Each of the 8 elemental crystals in the table has its elastic constant C11, Young's modulus, mean nearest-neighbour distance and elastic constant C12 from a calculation with MS2, run in VASP 6.6.1.

| crystal | structure | C11 (GPa) | Young's modulus (GPa) | mean nearest-neighbour distance (Å) | C12 (GPa) |
|---|---|---|---|---|---|
| W | bcc | 555.2 | 415.73 | 2.734 | 215 |
| Pd | fcc | 231.4 | 118.56 | 2.744 | 187 |
| V | bcc | 296.9 | 85.02 | 2.575 | 176 |
| Cu | fcc | 238.8 | 189.95 | 2.506 | 173 |
| Au | fcc | 198.1 | 70.57 | 2.879 | 171 |
| Mo | bcc | 497.1 | 344.37 | 2.725 | 168 |
| Nb | bcc | 252.8 | 64.99 | 2.863 | 148 |
| Te | P3_121 | 36.1 | 45.85 | 2.869 | 5 |

In general, the Young's modulus is higher where the elastic constant C11 is higher, though not in every case. Compare V with Cu: a higher elastic constant C11 for V (296.9 GPa against 238.8 GPa) comes with a lower Young's modulus (85.02 GPa against 189.95 GPa). W has the highest Young's modulus in the table, 415.73 GPa, and Te has the lowest, at 45.85 GPa.